Below are maximum zone-centre phonon frequency without LO shift, minimum optical phonon frequency and effective electron mass for 7 crystals that contain aluminium. Every value comes from PBE calculations done in VASP.

```
crystal       structure  max. phonon at Γ, no LO shift (cm⁻¹)  min. optical phonon at Γ (cm⁻¹)  electron mass (mₑ)
Al3Ga2Sb2As3         Cm                                 340.5                               56                0.04
Sr2AlSbO6         Fm-3m                                 780.1                              −90                0.28
AlCuSe2           I-42d                                 348.6                               59                0.11
YAl2InN4           Pmm2                                 709.7                             −333                0.14
AlGaO3              R-3                                 685.2                              170                0.31
Al3In2As4P           Cm                                 401.3                               53                0.07
CaZrAl2O6        P4/mmm                                 795.8                             −241                0.62
```

There is a general tendency for a larger effective electron mass to come with a higher maximum zone-centre phonon frequency without LO shift. An exception is AlCuSe2 against Al3In2As4P. Its effective electron mass is larger (0.11 mₑ against 0.07 mₑ), yet its maximum zone-centre phonon frequency without LO shift is lower (348.6 cm⁻¹ against 401.3 cm⁻¹). Mean effective electron mass: 0.40 mₑ for the 3 crystals that contain oxygen, 0.09 mₑ for all others.

Where the table lists a negative phonon frequency, read it as imaginary. Such a mode means that this form of the structure is not stable.